Density and volume per atom calculated for crystals of four elements

We calculated the density and volume per atom of 14 crystals of four elements with LDA, using VASP 6.6.1, and collect the results in the table below. The mean atomic mass is included for reference and is fixed by the formula, independent of the calculations.

```
crystal      structure  density (g/cm³)  volume per atom (Å³)  mean atomic mass (u)
TaAgIrMo          Pmm2           15.623                15.332                   144
Co2NiPtGe4          Pm           10.194                13.483                    83
VCo2MoAs4        P-6m2            8.336                14.054                    71
Zr2NbRu3Si3       Amm2            8.142                15.020                    74
BaSrMoO4          I4mm            6.412                14.239                    55
NbVIn2O8            P2            6.175                11.238                    42
Cd3BiAs2P        P-6m2            5.961                28.934                   104
Ga2InBSb4         P3m1            5.896                26.479                    94
Ba2Sr2BiSb        Imm2            5.611                38.507                   130
MgZn2CdO4         Pmm2            5.562                12.370                    41
Ca2ScBiO6       P4/mmm            5.317                13.431                    43
Li2NbSbO6          R-3            5.268                10.231                    32
NaNbSeS          P-6m2            5.192                18.145                    57
RbBaLi2Se4        I4mm            4.744                24.176                    69
```

The largest volume per atom in the table belongs to Ba2Sr2BiSb (38.507 Å³) and the smallest volume per atom to Li2NbSbO6 (10.231 Å³). In general, the mean atomic mass increases with the volume per atom, so that a larger volume per atom mostly goes along with a higher mean atomic mass.

This trend is not without exceptions. NaNbSeS has a larger volume per atom than Co2NiPtGe4 (18.145 Å³ against 13.483 Å³), yet its mean atomic mass is lower (57 u against 83 u). The same kind of exception also holds for Ga2InBSb4 and TaAgIrMo, where the volume per atom of Ga2InBSb4 (26.479 Å³) is larger than that of TaAgIrMo (15.332 Å³), although the mean atomic mass of Ga2InBSb4 (94 u) is lower than the 144 u of TaAgIrMo.